Calculated shear modulus, density of states at the Fermi level and elastic constant C11 of elemental crystals

The following table covers 8 elemental crystals. The shear modulus, density of states at the Fermi level and elastic constant C11 given there were calculated in Quantum ESPRESSO 7.5 with PBE.

| crystal | structure | shear modulus (GPa) | DOS at the Fermi level (states/eV per atom) | C11 (GPa) |
|---|---|---|---|---|
| W | bcc | 148.53 | 0.42 | 513 |
| Mo | bcc | 118.78 | 0.60 | 463 |
| Rh | fcc | 154.48 | 1.33 | 414 |
| Sb | Pm-3m | 22.83 | 0.49 | 140 |
| Ag | fcc | 28.10 | 0.28 | 112 |
| Sn | diamond | 20.33 | 0.08 | 55 |
| Sn | fcc | 5.83 | 0.56 | 47 |
| Pb | fcc | 10.29 | 0.53 | 47 |

The highest shear modulus belongs to Rh (154.48 GPa), and the lowest shear modulus to Sn (fcc) (5.83 GPa). There is a general tendency for the shear modulus to be higher where the elastic constant C11 is higher. For W and Rh the tendency is reversed. The elastic constant C11 is 513 GPa for W and 414 GPa for Rh, while the shear modulus is 148.53 GPa and 154.48 GPa, so that the shear modulus of W is lower despite its higher elastic constant C11.